# Mean nearest-neighbour distance, surface energy and work function of films with (100) faces

Here we have 10 films with (100) faces, and for each of them the mean nearest-neighbour distance, surface energy and work function as calculated with PBEsol. The calculations were run in GPAW.

```
crystal,crystal structure,film,mean nearest-neighbour distance (Å),surface energy (J/m²),work function (eV)
FeB2(100),Pnma,11.9 Å,1.809,3.138,5.3
NbP(100),I4_1md,10.0 Å,2.463,2.972,4.6
NiSi(100),Pmmn,10.4 Å,2.309,1.780,4.8
Al3Cu4(100),C2/m,12.7 Å,2.507,1.531,4.5
CeIr2P2(100),P4/nmm,8.2 Å,2.458,1.518,4.1
GaNi2Sb(100),Pmn2_1,7.3 Å,2.404,1.375,4.6
Cu2AgSn(100),Pmn2_1,4.4 Å,2.625,0.938,4.6
Li2Au5(100),C2/m,14.0 Å,2.722,0.900,4.6
Ca2Sb(100),I4/mmm,7.1 Å,3.167,0.698,3.0
Ga3SbAs2(100),I-4m2,6.2 Å,2.499,0.657,4.8
```

The surface energy spans from 0.657 J/m² for Ga3SbAs2(100) up to 3.138 J/m² for FeB2(100). The mean nearest-neighbour distance and the surface energy tend to run against each other. Where the mean nearest-neighbour distance is larger, the surface energy is mostly lower. The tendency does not always hold. For NbP(100) the mean nearest-neighbour distance is 2.463 Å, for GaNi2Sb(100) it is 2.404 Å. The surface energy of NbP(100) is 2.972 J/m², which is higher than the 1.375 J/m² of GaNi2Sb(100). Another case runs against the tendency. Cu2AgSn(100) has a larger mean nearest-neighbour distance than Ga3SbAs2(100), 2.625 Å compared with 2.499 Å, but its surface energy of 0.938 J/m² is higher than the 0.657 J/m² found for Ga3SbAs2(100). The mean surface energy is 0.910 J/m² for the 3 crystals that contain antimony and 1.825 J/m² for all the others.